# A table of effective electron mass, ionisation energy and effective hole mass for single layers that contain bromine

This table collects calculated values for 7 single layers that contain bromine. The properties shown are effective electron mass, ionisation energy and effective hole mass, and every value comes from PBEsol calculations in VASP.

| crystal | electron mass (mₑ) | ionisation energy (eV) | hole mass (mₑ) |
|---|---|---|---|
| PbBrF | 0.416 | 7.064 | 0.9 |
| BiSBr | 0.139 | 6.708 | 0.8 |
| TiBr2 | 0.849 | 4.331 | 1.6 |
| CuSbBr4 | 0.340 | 4.815 | 0.9 |
| CaHBr | 0.551 | 6.747 | 2.9 |
| LiBiBr4 | 0.371 | 6.955 | 1.1 |
| Al2PBr | 0.278 | 4.806 | 0.3 |

It is natural to ask whether the effective hole mass and the ionisation energy are linked. For the crystals in this table, there is no clear sign that they are. Of all the crystals in the table, PbBrF has the highest ionisation energy, at 7.064 eV, and TiBr2 has the lowest ionisation energy, at 4.331 eV.